# Zirconium-doped crystals, change in volume per atom and distance to the site's neighbours

For 13 zirconium-doped crystals we now have change in volume per atom and distance to the site's neighbours, calculated at the r2SCAN+rVV10 level in the unnamed plane-wave code. They are all in the table.

```
crystal  crystal structure                      defect  change in volume (%)  mean distance to neighbours (Å)
CdTe           zinc blende  Zr-doped, cell of 32 atoms                   0.9                            2.854
PbSe             rock salt  Zr-doped, cell of 32 atoms                  −1.1                            2.756
NaTiO2                 R3m  Zr-doped, cell of 28 atoms                   3.1                            2.108
YB4                 P4/mbm  Zr-doped, cell of 40 atoms                  −1.1                            2.790
V7Co                 Im-3m  Zr-doped, cell of 32 atoms                   2.0                            2.635
AuSn             NiAs type  Zr-doped, cell of 32 atoms                  −0.3                            2.828
In2O3                 R-3c  Zr-doped, cell of 30 atoms                   1.3                            2.127
WS2               P6_3/mmc  Zr-doped, cell of 24 atoms                   2.0                            2.497
TiZnO3                 R3c  Zr-doped, cell of 40 atoms                   1.8                            2.019
Ag                     fcc  Zr-doped, cell of 27 atoms                   1.2                            2.908
InSe              P6_3/mmc  Zr-doped, cell of 32 atoms                  −0.7                            2.682
BiFeO3                 R3c  Zr-doped, cell of 40 atoms                   2.8                            2.087
CoPtO2                R-3m  Zr-doped, cell of 28 atoms                   2.3                            2.062
```

The distance to the site's neighbours of Zr-doped Ag is largest in the table at 2.908 Å, while that of Zr-doped TiZnO3 is smallest at 2.019 Å. Roughly speaking, distance to the site's neighbours runs against change in volume per atom: a larger change in volume per atom mostly goes with a smaller distance to the site's neighbours.

Not every pair follows it. For Zr-doped Ag the change in volume per atom is 1.2 % and for Zr-doped PbSe it is −1.1 %, but the distance to the site's neighbours of Zr-doped Ag (2.908 Å) is larger than that of Zr-doped PbSe (2.756 Å). Zr-doped NaTiO2 also goes against the trend when compared with Zr-doped TiZnO3. It has the larger change in volume per atom, 3.1 % to 1.8 %, and still its distance to the site's neighbours of 2.108 Å is larger than the 2.019 Å found for Zr-doped TiZnO3. Among the crystals, 5 contain oxygen. Their mean distance to the site's neighbours is 2.081 Å, against 2.744 Å for the remaining ones.